Mean nearest-neighbour distance and surface energy of films that contain nitrogen

In this exercise we look at 10 films that contain nitrogen. Their mean nearest-neighbour distance and surface energy were calculated with PET-OMAD-S, using UPET, and are listed in the table.

```
crystal,crystal structure,film,mean nearest-neighbour distance (Å),surface energy (J/m²)
Al2GaP2N(100),Imm2,3.6 Å,2.076,0.8
Al3PN2(110),Cmc2_1,15.1 Å,1.959,1.3
AlBN2(11-20),P3m1,5.7 Å,1.545,0.8
Ta2CN(110),Cmc2_1,12.4 Å,2.152,2.9
V2CN(110),P4/mmm,10.3 Å,1.988,1.0
NbN(11-20),WC type,8.8 Å,2.135,2.8
ZrMo2N3(10-10),P6_322,8.7 Å,2.110,2.3
ScN(001),rock salt,20.3 Å,2.206,1.4
Sc2CuGeN4(11-20),P-6m2,8.5 Å,1.914,0.9
YN(110),rock salt,8.6 Å,2.311,2.4
```

For the mean nearest-neighbour distance, the extremes are YN(110) at 2.311 Å and AlBN2(11-20) at 1.545 Å. A larger mean nearest-neighbour distance mostly goes with a higher surface energy in this table. The tendency does not hold for Al2GaP2N(100) and Al3PN2(110): Al2GaP2N(100) has the larger mean nearest-neighbour distance, 2.076 Å against 1.959 Å, but a lower surface energy, 0.8 J/m² against 1.3 J/m². A second exception involves ScN(001) and NbN(11-20). ScN(001) has the larger mean nearest-neighbour distance (2.206 Å against 2.135 Å), yet its surface energy of 1.4 J/m² is lower than the 2.8 J/m² found for NbN(11-20).